Calculations with r2SCAN in the unnamed code gave the density of states near the Fermi level, maximum shift of a host atom and outward shift of the neighbours of 12 point defects in crystals that contain hafnium, which are listed here.

```
crystal     crystal structure                                      defect  DOS within 0.4 eV of the Fermi level (states/eV per atom)  max. shift of a host atom (Å)  mean outward shift of neighbours (Å)
Hf4TiC5                  R-3m   C vacancy (site 2 of 3), cell of 39 atoms                                                       0.16                            0.1                                  0.07
ScHf6N8                 Fm-3m   N vacancy (5-fold site), cell of 59 atoms                                                       0.17                            0.1                                  0.10
MgHf2IN3               P4/mmm   N vacancy (6-fold site), cell of 27 atoms                                                       0.22                            0.2                                  0.08
HfTi2CN2                 Imm2                Hf vacancy, cell of 29 atoms                                                       0.27                            0.1                                  0.06
ZrHf2TiN4                C2/m         Ti-on-Zr antisite, cell of 32 atoms                                                       0.38                            0.0                                 −0.04
Hf2CN                   P-3m1                 N vacancy, cell of 35 atoms                                                       0.28                            0.1                                  0.06
HfTa2NbC4                C2/m         Nb-on-Ta antisite, cell of 32 atoms                                                       0.29                            0.0                                  0.02
HfTiMo2Si4               C2/m         Ti-on-Mo antisite, cell of 32 atoms                                                       0.38                            0.1                                  0.02
Hf2TaNbC4                C2/m  Hf vacancy (site 3 of 3), cell of 31 atoms                                                       0.21                            0.1                                  0.07
HfCr2                P6_3/mmc  Cr vacancy (site 1 of 2), cell of 35 atoms                                                       0.91                            0.1                                 −0.02
HfTaNbC3                 I4mm         Ta-on-Hf antisite, cell of 30 atoms                                                       0.31                            0.0                                 −0.03
ZrHf2MoPb2               Immm                Zr vacancy, cell of 35 atoms                                                       0.58                            0.3                                 −0.07
```

Of the crystals listed, the N vacancy in ScHf6N8 has the largest outward shift of the neighbours (0.10 Å) and the Zr vacancy in ZrHf2MoPb2 the smallest outward shift of the neighbours (−0.07 Å). As a rule, though with exceptions, the crystals with a larger outward shift of the neighbours have a lower density of states near the Fermi level. The tendency does not hold for the Cr vacancy in HfCr2 and the Ti-on-Zr antisite in ZrHf2TiN4. Although the Cr vacancy in HfCr2 has the larger outward shift of the neighbours, −0.02 Å compared with −0.04 Å, its density of states near the Fermi level of 0.91 states/eV per atom is higher than the 0.38 states/eV per atom of the Ti-on-Zr antisite in ZrHf2TiN4.